# Crystals of space group C2/m that contain oxygen and their calculated formation energy and transverse speed of sound

Listed below are 9 crystals of space group C2/m that contain oxygen together with their formation energy and transverse speed of sound. These quantities were computed at the MACE-MPA-0 level, and MACE was used for all calculations.

\begin{tabular}{lrr}
\hline
crystal & formation energy (eV/atom) & transverse speed of sound (km/s) \\
\hline
Zr2TiSiO8 & -3.1254 & 4.69 \\
HfSi2Ge4SnO16 & -2.2049 & 4.50 \\
Zr3GeO8 & -3.0122 & 4.01 \\
TiRu3O8 & -1.6060 & 3.25 \\
Mg2GeSn2O8 & -2.0499 & 3.19 \\
ThZr2O6 & -3.6610 & 3.05 \\
ScInCu2O4 & -1.8669 & 2.55 \\
GaInAu2O4 & -1.1724 & 2.02 \\
ZnSnO2 & -1.1887 & 1.92 \\
\hline
\end{tabular}

In most cases, the transverse speed of sound is lower where the formation energy is higher. A deviation is observed for HfSi2Ge4SnO16 compared with ThZr2O6. Its formation energy is higher (-2.2049 eV/atom against -3.6610 eV/atom), but its transverse speed of sound (4.50 km/s) is higher than that of ThZr2O6 (3.05 km/s). The highest transverse speed of sound in the table is found for Zr2TiSiO8 (4.69 km/s), and the lowest for ZnSnO2 (1.92 km/s).